### Crystals that contain zinc and their calculated minimum direct gap and density

The table below lists the minimum direct gap and density of 7 crystals that contain zinc, as calculated with PBE+D3(BJ) in CP2K 2026.2.

| crystal | structure | minimum direct gap (eV) | density (g/cm³) |
|---|---|---|---|
| MgZnO2 | P3m1 | 1.694 | 4.2 |
| Zn3HgSe4 | Pm | 0.431 | 6.1 |
| ZnCdSe2 | P3m1 | 0.658 | 5.4 |
| ZnO | P6_422 | 0.766 | 6.2 |
| ZnS | zinc blende | 2.117 | 4.1 |
| MgZn4Se4S | Imm2 | 1.482 | 4.6 |
| Zn2CdS3 | I-4m2 | 1.596 | 4.4 |

A general tendency may be observed here: the higher the density, the smaller, as a rule, the minimum direct gap. Consider, as a counterexample, ZnO and Zn3HgSe4. The density is 6.2 g/cm³ for ZnO and 6.1 g/cm³ for Zn3HgSe4, whereas the minimum direct gap is 0.766 eV and 0.431 eV, so the minimum direct gap of ZnO is larger despite its higher density.